Calculations with r2SCAN+rVV10 in VASP give the density, mean nearest-neighbour distance and band gap of 9 crystals that contain nitrogen, collected in the table below.

| crystal | density (g/cm³) | mean nearest-neighbour distance (Å) | band gap (eV) |
|---|---|---|---|
| YInN2 (P4/mmm) | 7.02 | 2.391 | 0.00 |
| ZrN (rock salt) | 7.27 | 2.290 | 0.00 |
| Sc3InN4 (Cmmm) | 5.42 | 2.247 | 1.15 |
| HfSiN2 (P4/mmm) | 8.86 | 2.217 | 0.00 |
| ZnSnN2 (P-6m2) | 6.03 | 1.982 | 0.00 |
| InBPN (P-6m2) | 4.08 | 1.967 | 0.00 |
| B3PN2 (R32) | 2.02 | 1.529 | 1.99 |
| NaAuC2N2 (R-3) | 4.52 | 1.519 | 1.53 |
| GaH2N (P3m1) | 3.50 | 1.295 | 3.88 |

- Looking at mean nearest-neighbour distance alone, YInN2 leads with 2.391 Å, and GaH2N trails with 1.295 Å.
- As a rule, mean nearest-neighbour distance and density rise together in this table.
- Not every pair fits. With a mean nearest-neighbour distance of 2.391 Å, YInN2 is ahead of HfSiN2 at 2.217 Å, but its density of 7.02 g/cm³ is lower than the 8.86 g/cm³ of HfSiN2.
- With a mean nearest-neighbour distance of 2.247 Å against 2.217 Å, Sc3InN4 and HfSiN2 are close in that respect. Their densities are not, at 5.42 g/cm³ and 8.86 g/cm³.